## Computed volume per atom, transverse speed of sound and longitudinal speed of sound for crystals that contain fluorine

Listed below are the volume per atom, transverse speed of sound and longitudinal speed of sound of 8 crystals that contain fluorine, as calculated with LDA in SIESTA.

```
crystal           structure  volume per atom (Å³)  transverse speed of sound (km/s)  longitudinal speed of sound (km/s)
Cs2CdPbF6             Fm-3m                  18.9                             1.927                               3.992
Cd2HgF6               P-3m1                  12.8                             2.069                               4.770
ZnTlF3     cubic perovskite                  13.2                             2.139                               4.262
RbAgF3     cubic perovskite                  15.6                             2.155                               4.662
BaSr3F8               Pm-3m                  16.0                             2.750                               5.291
MgAgF3     cubic perovskite                  11.3                             2.999                               5.723
KCoF3      cubic perovskite                  12.4                             3.064                               5.970
RbMgF3     cubic perovskite                  12.6                             3.550                               6.092
```

Values of the volume per atom range from 11.3 Å³ for MgAgF3 to 18.9 Å³ for Cs2CdPbF6. In most cases, the volume per atom is smaller where the longitudinal speed of sound is higher. One deviation is seen for BaSr3F8 compared with ZnTlF3: the longitudinal speed of sound is higher for BaSr3F8 (5.291 km/s) than for ZnTlF3 (4.262 km/s), whereas the volume per atom of BaSr3F8 (16.0 Å³) is larger than that of ZnTlF3 (13.2 Å³).